The Debye temperature, formation energy and shear modulus of 9 crystals of two elements were calculated with PBEsol, using CP2K, and are given in the table.

| crystal | structure | elastic Debye temperature (K) | formation energy (eV/atom) | shear modulus (GPa) |
|---|---|---|---|---|
| PbCl2 | fluorite | 164 | −1.24 | 12.0 |
| BaF2 | fluorite | 263 | −3.87 | 22.3 |
| CaIn3 | Cu3Au type | 214 | −0.36 | 22.8 |
| PbTe | rock salt | 184 | −0.49 | 26.4 |
| SrGa2 | P6/mmm | 291 | −0.52 | 33.5 |
| ZrO2 | P4_2/nmc | 529 | −3.52 | 76.8 |
| RuGe2 | I4/mcm | 399 | −0.15 | 78.6 |
| TaPt3 | Cu3Au type | 281 | −0.59 | 89.5 |
| MoB2 | P6/mmm | 768 | −0.34 | 170.1 |

Shear modulus tends to be higher where Debye temperature is higher. One exception: the Debye temperature of BaF2 is higher than that of PbTe, 263 K against 184 K, yet its shear modulus, 22.3 GPa, is lower than 26.4 GPa.